# Computed outward shift of the neighbours, defect formation energy and maximum shift of a host atom of point defects in crystals that contain antimony

The table below lists outward shift of the neighbours, defect formation energy and maximum shift of a host atom for 11 point defects in crystals that contain antimony. These are calculated values, obtained with r2SCAN using the unnamed code.

<table>
<tr><th>crystal</th><th>crystal structure</th><th>defect</th><th>mean outward shift of neighbours (Å)</th><th>defect formation energy (eV)</th><th>max. shift of a host atom (Å)</th></tr>
<tr><td>Y4Bi3Sb</td><td>Pm-3m</td><td>Sb-on-Bi antisite, cell of 32 atoms</td><td>0.0</td><td>-0.54</td><td>0.03</td></tr>
<tr><td>Sb3Te2</td><td>R-3m</td><td>Sb-on-Te antisite, cell of 65 atoms</td><td>0.0</td><td>0.74</td><td>0.08</td></tr>
<tr><td>BaCaAu2Sb2</td><td>P-3m1</td><td>Ba vacancy, cell of 23 atoms</td><td>0.0</td><td>3.83</td><td>0.09</td></tr>
<tr><td>Nb6BiSb</td><td>Pm-3</td><td>Nb vacancy, cell of 31 atoms</td><td>0.0</td><td>2.37</td><td>0.10</td></tr>
<tr><td>Ta2AgSb3</td><td>P-4m2</td><td>Ag vacancy, cell of 23 atoms</td><td>-0.1</td><td>0.27</td><td>0.11</td></tr>
<tr><td>AlIn4Sb2P3</td><td>R3m</td><td>Al-on-In antisite (site 2 of 4), cell of 30 atoms</td><td>-0.1</td><td>-0.23</td><td>0.15</td></tr>
<tr><td>NaCdSb</td><td>Pnma</td><td>Cd-on-Na antisite, cell of 24 atoms</td><td>0.0</td><td>1.75</td><td>0.20</td></tr>
<tr><td>Al2SbAs</td><td>P3m1</td><td>As-on-Al antisite (site 6 of 6), cell of 48 atoms</td><td>0.1</td><td>1.81</td><td>0.24</td></tr>
<tr><td>Ga7Sb4As3</td><td>Cm</td><td>As-on-Ga antisite (site 1 of 7), cell of 28 atoms</td><td>0.1</td><td>1.82</td><td>0.24</td></tr>
<tr><td>Zr2Sb</td><td>I4/mmm</td><td>Zr vacancy (8-fold site), cell of 29 atoms</td><td>-0.1</td><td>1.25</td><td>0.25</td></tr>
<tr><td>Rb2SbCl6</td><td>Fm-3m</td><td>Cl vacancy, cell of 35 atoms</td><td>-0.2</td><td>1.02</td><td>0.33</td></tr>
</table>

Of all the entries, the Cl vacancy in Rb2SbCl6 comes out with the largest maximum shift of a host atom (0.33 Å) and the Sb-on-Bi antisite in Y4Bi3Sb with the smallest (0.03 Å). For these crystals, knowing the maximum shift of a host atom does not help much in guessing the outward shift of the neighbours. The defects are neutral, and their energies are for atoms exchanged with the pure elements.